Films that contain arsenic: mean nearest-neighbour distance and surface energy

This data set lists the mean nearest-neighbour distance and surface energy of 7 films that contain arsenic, all calculated with MACE-MPA-0+D3(BJ) in MACE.

| crystal | crystal structure | film | mean nearest-neighbour distance (Å) | surface energy (J/m²) |
|---|---|---|---|---|
| Ga3AsP2(010) | Imm2 | 5.8 Å | 2.347 | 1.0 |
| Al3As2P(11-20) | P3m1 | 6.0 Å | 2.369 | 0.9 |
| Al3GaSbAs3(010) | Cm | 4.1 Å | 2.459 | 0.8 |
| Ga3In2As5(010) | Cm | 8.2 Å | 2.493 | 0.7 |
| In5As3P2(11-20) | R3m | 4.2 Å | 2.559 | 0.6 |
| Al3InSb3As(11-20) | R3m | 17.3 Å | 2.576 | 0.9 |
| In5Sb2As3(100) | I-4m2 | 8.9 Å | 2.696 | 0.6 |

Among the crystals, 4 contain indium. Their mean surface energy is 0.7 J/m², compared with 0.9 J/m² for the others. Looking at the surface energy and the mean nearest-neighbour distance side by side, one tends to fall as the other rises. Al3InSb3As(11-20) and Ga3In2As5(010) go against this tendency. The surface energy of Al3InSb3As(11-20) (0.9 J/m²) is higher than that of Ga3In2As5(010) (0.7 J/m²), yet its mean nearest-neighbour distance (2.576 Å) is larger than the mean nearest-neighbour distance of Ga3In2As5(010) (2.493 Å).